**Crystals of space group R-3c: band gap, formation energy and lattice parameter a**

The table below lists the band gap, formation energy and lattice parameter a of 14 crystals of space group R-3c. I calculated all values with LDA in CP2K.

```
crystal	band gap (eV)	formation energy (eV/atom)	a (Å)
GaBO3	4.3	-2.4161	4.563
V2O3	0.0	-2.6430	4.726
Al2O3	6.4	-3.3932	4.726
InBO3	2.9	-2.2995	4.830
Ti2O3	0.0	-3.3090	4.994
YAlO3	5.1	-3.7091	5.203
LaAlO3	3.8	-3.6611	5.312
Mg3N2	1.3	-0.8453	5.374
YGaO3	4.2	-3.0009	5.397
LaCuO3	0.0	-2.2987	5.450
LaGaO3	3.7	-2.9797	5.503
Y2O3	4.4	-3.8889	5.707
Ca3N2	0.9	-1.0752	6.074
ZrHgS3	0.5	-1.0501	6.552
```

Here the lattice parameter a and the formation energy appear to go their own ways. On average, the lattice parameter a is 5.128 Å for the 11 crystals that contain oxygen and 6.000 Å for the rest. The largest lattice parameter a in the table belongs to ZrHgS3, at 6.552 Å, and the smallest to GaBO3, at 4.563 Å. The lattice parameter a barely separates Mg3N2 (5.374 Å) from LaCuO3 (5.450 Å). The formation energy does, at -0.8453 eV/atom against -2.2987 eV/atom.